Crystals of three elements: volume per atom, elastic constant C13, elastic constant C33 and elastic constant C44

For 6 crystals of three elements, the volume per atom, elastic constant C13, elastic constant C33 and elastic constant C44 were calculated with RPBE in SIESTA 5.4.2, and the results are collected below.

```
crystal,volume per atom (Å³),C13 (GPa),C33 (GPa),C44 (GPa)
Hg4TeS3 (P-4m2),29.232,48,63.0,23
Mg2SeS (P-4m2),26.111,39,61.5,28
YScN2 (P4/mmm),13.518,86,320.7,138
LaSc3O6 (R3),13.298,80,186.2,62
HfMoN2 (P-3m1),11.225,161,641.1,198
B2PN (P3m1),9.005,48,629.6,164
```

On the whole, the elastic constant C44 is lower where the volume per atom is larger, although the rule is not strict. YScN2 and LaSc3O6 provide a counterexample. The volume per atom of YScN2 is larger (13.518 Å³ against 13.298 Å³), but the elastic constant C44 of YScN2 is higher (138 GPa against 62 GPa). The volume per atom ranges from 9.005 Å³ for B2PN up to 29.232 Å³ for Hg4TeS3.